## Crystals of four elements: density of states near the Fermi level and mean nearest-neighbour distance

Using VASP at the PBEsol level, we obtained the density of states near the Fermi level and mean nearest-neighbour distance of 10 crystals of four elements, as listed below.

```
crystal             DOS within 0.2 eV of the Fermi level (states/eV per atom)  mean nearest-neighbour distance (Å)
Si3Ge2PbC2 (Pm)                                                           0.1                                2.048
SrRu2PbO6 (Imm2)                                                          0.6                                2.082
BaNaTi2O6 (P4/mmm)                                                        0.5                                2.121
Sr2TiBiO6 (P4/mmm)                                                        0.1                                2.164
Hf3Ta3C2N (P3)                                                            0.6                                2.189
ZrHfW2C4 (C2/m)                                                           0.3                                2.207
SrCd2CO (P3m1)                                                            0.2                                2.388
NiPdTe2Se2 (P2/m)                                                         0.5                                2.467
Co2AgPd2Si5 (P4mm)                                                        0.5                                2.496
Sr2TlCdHg4 (R-3m)                                                         0.4                                3.176
```

Sr2TlCdHg4 shows the largest mean nearest-neighbour distance in the set, 3.176 Å, and Si3Ge2PbC2 the smallest, 2.048 Å. Comparing the density of states near the Fermi level with the mean nearest-neighbour distance across the table reveals no clear trend.

Whether each of these crystals can actually be made is not established by such calculations. Some are known only on paper.